### Computed net spin moment per atom, mean nearest-neighbour distance and density of crystals that contain arsenic

Values of net spin moment per atom, mean nearest-neighbour distance and density were calculated for 8 crystals that contain arsenic using PBEsol in the unnamed plane-wave code and are tabulated here. The column for mean atomic mass is derived from the formula of each crystal and involves no calculation.

```
crystal,net moment per atom (μB),mean nearest-neighbour distance (Å),mean atomic mass (u),density (g/cm³)
Mn2As2O7 (C2/m),0.9,1.772,33.79,4.490
Cu5As2O10 (P-1),0.2,1.785,36.92,5.344
Co6AsP (C2),0.7,2.230,57.44,8.777
BaCo2As2 (I4/mmm),0.0,2.501,81.01,7.196
Ce2BeAs2Te (P-6m2),0.3,2.534,94.45,5.100
Ca2Eu2As2O (Cmm2),2.0,2.586,78.56,5.609
LaMnBiAs (I4/mmm),0.0,2.813,119.44,8.497
GdAs (rock salt),3.5,2.901,116.09,7.893
```

No consistent trend links the mean atomic mass to the net spin moment per atom across these crystals.